Calculated change in volume per atom and distance to the site's neighbours: point defects in crystals that contain tin

This table covers 7 point defects in crystals that contain tin. For each crystal it gives change in volume per atom and distance to the site's neighbours, as calculated with MACE-MPA-0 in MACE 0.3.16.

```
crystal   crystal structure                      defect  change in volume (%)  mean distance to neighbours (Å)
Si3Sn                  Fmm2                      25% Ga                  -2.6                           2.4785
Sn                 P6_3/mmc                     3.12% P                  -1.4                           2.6812
SnC                     R3m                    14.3% Ga                  -3.1                           2.1125
Si3Ge4Sn               Pmm2  As-doped, cell of 32 atoms                   0.0                           2.5738
SiGe5Sn2               P3m1                      25% In                   0.3                           2.6129
Ge4Sn                  Imm2                    6.25% As                   0.3                           2.5240
Ge4SnTe5                 Cm                      10% Bi                   0.6                           3.1089
```

The distance to the site's neighbours and the change in volume per atom tend to rise together in this table. Compare Sn with 3.12% P with Ge4Sn with 6.25% As. The distance to the site's neighbours of Sn with 3.12% P is larger: 2.6812 Å against 2.5240 Å. The change in volume per atom of Sn with 3.12% P is smaller: -1.4 % against 0.3 %. The mean distance to the site's neighbours is 2.7049 Å for crystals that contain germanium. There are 4 of them. The remaining crystals average 2.4241 Å.